# Calculated Debye temperature and volume per atom of crystals that contain molybdenum

For 16 crystals that contain molybdenum, the Debye temperature and volume per atom were calculated with SevenNet-l3i5 using SevenNet and are given below.

```
crystal        structure  elastic Debye temperature (K)  volume per atom (Å³)
AgMo3               Cmmm                         230.37                 16.34
AlWMo3S8             R3m                         247.03                 18.17
AlMo3              Fm-3m                         274.61                 15.50
CoMo3               Immm                         288.06                 14.68
TaNbIr4Mo2Si4         Pm                         300.97                 14.76
SrCaMo2O8            I-4                         349.86                 14.45
WMoC               I-4m2                         353.09                 12.65
HfMoN               P3m1                         359.82                 13.48
NbMoN               P3m1                         368.80                 13.05
HfMoN2              C2/m                         376.48                 11.16
CoIrMo              Imma                         383.95                 13.76
CrMoSiC              R3m                         388.60                 12.02
W2MoSi4Ge2          Imm2                         436.78                 14.26
Ti3MoN2             Imm2                         552.20                 12.40
NbMoN2              P3m1                         564.84                 10.69
CrMoN2             P-3m1                         613.80                  9.47
```

Values of volume per atom extend from 9.47 Å³, calculated for CrMoN2, up to 18.17 Å³, calculated for AlWMo3S8. A general tendency is observed for the Debye temperature to fall as the volume per atom rises.

The tendency is not followed by W2MoSi4Ge2 and WMoC. Although the volume per atom of W2MoSi4Ge2 is larger (14.26 Å³ against 12.65 Å³), its Debye temperature is higher than that of WMoC (436.78 K against 353.09 K). Averaged over the 6 crystals that contain nitrogen, the volume per atom is 11.71 Å³, compared with 14.66 Å³ for the rest of the table.